# Table of density and lattice parameter a for crystals of space group P3_121

Below are the density and lattice parameter a of 6 crystals of space group P3_121. They were calculated, not measured. The method was PET-MAD-S 1.6, and the program was UPET. Unlike the other columns, the mean atomic mass is fixed by the formula.

```json
[
  {"crystal": "GeO2", "density (g/cm³)": 4.2, "a (Å)": 5.00, "mean atomic mass (u)": 35},
  {"crystal": "GeSe2", "density (g/cm³)": 4.7, "a (Å)": 6.20, "mean atomic mass (u)": 77},
  {"crystal": "S", "density (g/cm³)": 1.9, "a (Å)": 4.66, "mean atomic mass (u)": 32},
  {"crystal": "CdF2", "density (g/cm³)": 6.5, "a (Å)": 5.24, "mean atomic mass (u)": 50},
  {"crystal": "GaAsO4", "density (g/cm³)": 4.2, "a (Å)": 5.00, "mean atomic mass (u)": 35},
  {"crystal": "TiO2", "density (g/cm³)": 2.2, "a (Å)": 5.72, "mean atomic mass (u)": 27}
]
```

- The density ranges from 1.9 g/cm³ for S to 6.5 g/cm³ for CdF2.
- Where the mean atomic mass is higher, the density is mostly higher too.
- GeSe2 does not fit this pattern when set beside CdF2. Its mean atomic mass is higher, 77 u against 50 u. Its density is lower, 4.7 g/cm³ against 6.5 g/cm³.
- GeSe2 has the heavier atoms of the two. It is nevertheless the less dense one. Its atoms take up more room: 27.314 Å³ against 12.829 Å³ for CdF2. Density is mean atomic mass over volume per atom. The larger volume therefore explains the difference.